# Table of maximum shift of a host atom and outward shift of the neighbours for point defects in crystals that contain gallium

Below are 15 point defects in crystals that contain gallium with their maximum shift of a host atom and outward shift of the neighbours. All values are calculated, with PBEsol in VASP.

\begin{tabular}{lrrrr}
\hline
crystal & crystal structure & defect & max. shift of a host atom (Å) & mean outward shift of neighbours (Å) \\
\hline
Al2Ga3P5 & R3m & Al-on-Ga antisite (site 1 of 3), cell of 30 atoms & 0.007 & 0.01 \\
AlGa2N3 & I-4m2 & Ga-on-Al antisite, cell of 30 atoms & 0.048 & 0.05 \\
Al2GaB3N6 & P31m & Ga-on-Al antisite, cell of 36 atoms & 0.050 & 0.04 \\
Al5GaSb6 & Pm & Al-on-Sb antisite (site 6 of 6), cell of 24 atoms & 0.071 & -0.05 \\
Al5GaSb2P4 & Cm & Al-on-Sb antisite (next to 3 Al and 1 Ga), cell of 24 atoms & 0.142 & -0.07 \\
AlGaInSb2As & Pm & As-on-Sb antisite (site 2 of 4), cell of 24 atoms & 0.146 & -0.12 \\
GaIn3P4 & Cm & In-on-Ga antisite, cell of 32 atoms & 0.148 & 0.13 \\
Al2GaAs2P & P3m1 & Al-on-As antisite (next to 1 Al and 3 Ga), cell of 24 atoms & 0.148 & 0.06 \\
GaInO3 & R32 & In-on-Ga antisite, cell of 40 atoms & 0.159 & 0.12 \\
GaInAs2 & R3m & In-on-As antisite (next to 1 Ga and 3 In), cell of 28 atoms & 0.214 & 0.10 \\
GaAl3N4 & Pm-3m & N-on-Al antisite, cell of 32 atoms & 0.224 & 0.06 \\
GaN & R-3m & N vacancy, cell of 27 atoms & 0.247 & -0.25 \\
GaInN2 & P3m1 & Ga vacancy (site 1 of 2), cell of 31 atoms & 0.264 & 0.25 \\
ScGaN2 & P3m1 & Ga vacancy, cell of 35 atoms & 0.354 & 0.29 \\
GaInSbAs & R3m & In vacancy, cell of 27 atoms & 0.364 & -0.35 \\
\hline
\end{tabular}

I see no clear relation between the maximum shift of a host atom and the outward shift of the neighbours in this table. I split the table into the 8 crystals that contain aluminium and the others. The mean maximum shift of a host atom is 0.104 Å for the first group and 0.250 Å for the second. In this table the largest maximum shift of a host atom belongs to the In vacancy in GaInSbAs, with 0.364 Å, and the smallest maximum shift of a host atom to the Al-on-Ga antisite in Al2Ga3P5, with 0.007 Å.